You'll find 8 point defects in crystals that contain oxygen listed below together with their maximum gap near the Fermi level and maximum atomic spin moment, each calculated with RS-DDH using the unnamed code. The structures had already been relaxed with HSE06 before any of these calculations.

```
crystal     crystal structure                      defect  max. gap near the Fermi level (eV)  max. spin moment of an atom (μB)
Y2Si2O7                P2_1/m   H-doped, cell of 44 atoms                               4.218                              0.09
Y2O3                     Ia-3  As-doped, cell of 40 atoms                               2.599                              0.30
YGaO3                  P6_3cm   P-doped, cell of 30 atoms                               2.310                              0.30
BaGeB2O6                  R-3   P-doped, cell of 40 atoms                               4.000                              0.31
Sr2TiO4                I4/mmm   P-doped, cell of 35 atoms                               2.361                              0.31
SnO2                     Pbcn  Cd-doped, cell of 24 atoms                               1.606                              0.35
SrTiO3                 I4/mcm   C-doped, cell of 40 atoms                               2.482                              1.07
BaNi2As2O8                R-3  Ge-doped, cell of 52 atoms                               4.045                              1.75
```

As far as this table goes, knowing the maximum gap near the Fermi level of a crystal tells you little about its maximum atomic spin moment. The maximum atomic spin moment ranges from 0.09 μB for H-doped Y2Si2O7 up to 1.75 μB for Ge-doped BaNi2As2O8.